Calculations with PET-OMat-S in UPET gave the change in volume per atom, substitution energy and distance to the site's neighbours of 6 point defects in crystals that contain silicon, which are collected in this table.

```
crystal,crystal structure,defect,change in volume (%),substitution energy (eV),mean distance to neighbours (Å)
CoSi2,fluorite,"Ni-doped, cell of 24 atoms",0.094,-0.02,2.346
SiGe4,R-3m,"As-doped, cell of 30 atoms",0.476,0.21,2.529
CoCuSi4,R-3m,"Ni-doped, cell of 24 atoms",0.840,0.52,2.360
Si6Ge5Sn,P3m1,"Mn-doped, cell of 36 atoms",-0.294,1.47,2.524
SiGeSnN4,Imma,"Sb-doped, cell of 28 atoms",2.459,1.54,2.105
Pt4SiGe,C2/m,"Sb-doped, cell of 24 atoms",3.392,1.76,2.664
```

The substitution energy tended to follow the change in volume per atom. Crystals whose change in volume per atom was larger generally showed a higher substitution energy. As-doped SiGe4 and Mn-doped Si6Ge5Sn went against this. With a change in volume per atom of 0.476 %, As-doped SiGe4 exceeded Mn-doped Si6Ge5Sn, at −0.294 %, yet the substitution energy of As-doped SiGe4 was 0.21 eV and thus lower than the 1.47 eV of Mn-doped Si6Ge5Sn. The largest change in volume per atom in the table, 3.392 %, was found for Sb-doped Pt4SiGe. The smallest, −0.294 %, was found for Mn-doped Si6Ge5Sn. Only neutral defects were considered, and their energies assumed exchange of atoms with the pure elements.